**Calculated shear modulus, bulk modulus and formation energy for crystals of four elements**

The table lists shear modulus, bulk modulus and formation energy for 11 crystals of four elements. All values were calculated with PET-OMAD-S in UPET.

```
crystal	structure	shear modulus (GPa)	bulk modulus (GPa)	formation energy (eV/atom)
In4B2AsP5	Cm	41.7	81	-0.07
ZrHf3As3C	Amm2	73.2	138	-0.97
CdSnBiP	R3m	12.3	40	0.03
GaIn2AsP2	Cm	31.5	63	-0.24
Ti2Ta3Si2C3	R3m	46.8	193	-0.69
GaIn3As3P	R3m	27.4	58	-0.19
In8As4P3N	R3m	27.1	61	-0.11
PdPtSnBi	P3m1	32.4	113	-0.42
ZrHf3CN3	Amm2	158.0	249	-1.77
TlCd2AgSe4	I-42m	15.5	49	-0.35
ZrTa3Al2C2	P3m1	110.4	165	-0.62
```

There is a tendency here. A higher shear modulus mostly means a higher bulk modulus. In4B2AsP5 and PdPtSnBi are one exception. The shear modulus of In4B2AsP5 is higher (41.7 GPa against 32.4 GPa). But its bulk modulus is lower (81 GPa against 113 GPa). The highest shear modulus in the table belongs to ZrHf3CN3. The lowest belongs to CdSnBiP.